# Volume per atom, formation energy and density: values for crystals that contain niobium

This table collects calculated volume per atom, formation energy and density for 10 crystals that contain niobium. All values come from MACE-MPA-0 calculations carried out in MACE.

| crystal | structure | volume per atom (Å³) | formation energy (eV/atom) | density (g/cm³) |
|---|---|---|---|---|
| NbWMo3 | Fmm2 | 16.2 | -0.0539 | 11.6 |
| Ta3Nb3Ga4 | Amm2 | 16.9 | -0.2900 | 10.8 |
| TiNbRh4 | F-43m | 15.5 | -0.2951 | 9.9 |
| Ta2NbSiC2 | I4mm | 14.0 | -0.3192 | 10.0 |
| NbAs2 | C2/m | 18.1 | -0.5472 | 7.4 |
| Zr2NbC3 | P-3m1 | 12.5 | -0.7934 | 6.9 |
| TaNb4N5 | P-6m2 | 10.9 | -1.0889 | 9.5 |
| SrMgNb2Pb2O9 | P-3m1 | 13.6 | -2.4696 | 7.0 |
| Na2TaNbO6 | P4/m | 12.4 | -2.6903 | 5.6 |
| ScNbO4 | C2/c | 11.5 | -3.1403 | 4.9 |

As a rule, though not without exceptions, the crystals whose formation energy is higher also have the larger volume per atom. One exception is NbWMo3: its formation energy of -0.0539 eV/atom is higher than the -0.5472 eV/atom of NbAs2, but its volume per atom, 16.2 Å³, is smaller than that of NbAs2, 18.1 Å³. The volume per atom ranges from 10.9 Å³ for TaNb4N5 to 18.1 Å³ for NbAs2.